The table lists work function and density of states near the Fermi level for 10 films that contain platinum. All values were calculated with r2SCAN in VASP. Structures were taken from an earlier relaxation with LDA.

| crystal | crystal structure | film | work function (eV) | DOS within 0.2 eV of the Fermi level (states/eV per atom) |
|---|---|---|---|---|
| Pt2IrRuSi4(100) | – | 7 Å, Ru at the surface | 4.816 | 0.5 |
| CuPt(10-11) | R-3m | 9.2 Å | 5.208 | 0.7 |
| NiPt2IrSi4(100) | – | 7 Å, Ni at the surface | 4.790 | 0.4 |
| PdPt(100) | P4/nmm | 8.2 Å | 5.108 | 1.9 |
| ZnPt3(111) | Cu3Au type | 8.9 Å | 5.192 | 0.8 |
| Ni4PtSi2Ge(100) | – | 9 Å, Pt at the surface | 5.076 | 0.5 |
| Ni2PdPtSi2(11-20) | P3m1 | 5.8 Å | 4.958 | 0.5 |
| FeCoNiPt(110) | P4mm | 3.7 Å | 4.935 | 0.8 |
| PtIrSi2(100) | – | 7 Å, Ir at the surface | 4.961 | 0.4 |
| CdNiPt2(010) | C2/m | 6.9 Å | 4.501 | 1.2 |

The 5 crystals that contain silicon have a mean density of states near the Fermi level of 0.5 states/eV per atom. The others have a mean of 1.1 states/eV per atom. No clear link between the work function and the density of states near the Fermi level is seen here.